Listed are 11 crystals with the cubic perovskite structure together with their band gap and mean nearest-neighbour distance. The values were calculated in CP2K 2026.2 with rev-vdW-DF2. The mean atomic mass in the table is not a result of the calculations but follows directly from the chemical formula.

| crystal | mean atomic mass (u) | band gap (eV) | mean nearest-neighbour distance (Å) |
|---|---|---|---|
| CsGeI3 | 117.25 | 0.64 | 3.2303 |
| CsGeBr3 | 89.05 | 0.71 | 3.0106 |
| RbCdBr3 | 87.52 | 0.66 | 2.9897 |
| BaSnO3 | 60.81 | 0.35 | 2.2759 |
| SrZrO3 | 45.37 | 3.26 | 2.2572 |
| SrHfO3 | 62.82 | 3.77 | 2.2248 |
| BaTaO3 | 73.26 | 0.00 | 2.2190 |
| SrTaO3 | 63.31 | 0.00 | 2.1817 |
| BaTiO3 | 46.64 | 1.67 | 2.1771 |
| KTaO3 | 53.61 | 2.11 | 2.1583 |
| CaGeO3 | 32.14 | 0.20 | 2.0518 |

Crystals with a larger mean nearest-neighbour distance tend, on the whole, to have a higher mean atomic mass as well. BaSnO3 and BaTaO3 illustrate that the relation is not strict: BaSnO3 has the larger mean nearest-neighbour distance of the two (2.2759 Å against 2.2190 Å), yet the lower mean atomic mass (60.81 u against 73.26 u). A further exception is SrZrO3, whose mean nearest-neighbour distance is larger than that of SrTaO3 (2.2572 Å against 2.1817 Å), yet whose mean atomic mass, at 45.37 u, is lower than the 63.31 u found for SrTaO3. The largest mean nearest-neighbour distance in the table belongs to CsGeI3 (3.2303 Å), the smallest to CaGeO3 (2.0518 Å).